We calculated the maximum atomic spin moments of 12 crystals of the CsCl type with WC. The calculations were run in FLEUR MaX-R8.1. The results are in the table. Before these calculations, the structures had been relaxed with a different method, PBEsol. The mean atomic mass follows from the formula alone. It is not a result of the calculations.

| crystal | mean atomic mass (u) | max. spin moment of an atom (μB) |
|---|---|---|
| FeNi | 57.27 | 2.694 |
| GdAg | 132.56 | 6.996 |
| CoCu | 61.24 | 1.446 |
| FePt | 125.46 | 2.940 |
| HfCu | 121.02 | 0.000 |
| MnCo | 56.94 | 2.683 |
| MnPd | 80.68 | 3.847 |
| FePd | 81.13 | 3.015 |
| MnNi | 56.82 | 3.377 |
| FeW | 119.84 | 1.664 |
| FeRh | 79.38 | 3.158 |
| FeCo | 57.39 | 2.708 |

The largest maximum atomic spin moment belongs to GdAg, with 6.996 μB. The smallest maximum atomic spin moment belongs to HfCu, with 0.000 μB. The maximum atomic spin moment does not tell us much about the mean atomic mass in this table. There is no clear pattern. We can follow one element down its group: FeNi 2.694 μB, FePd 3.015 μB, FePt 2.940 μB. The maximum atomic spin moment does not follow a single direction.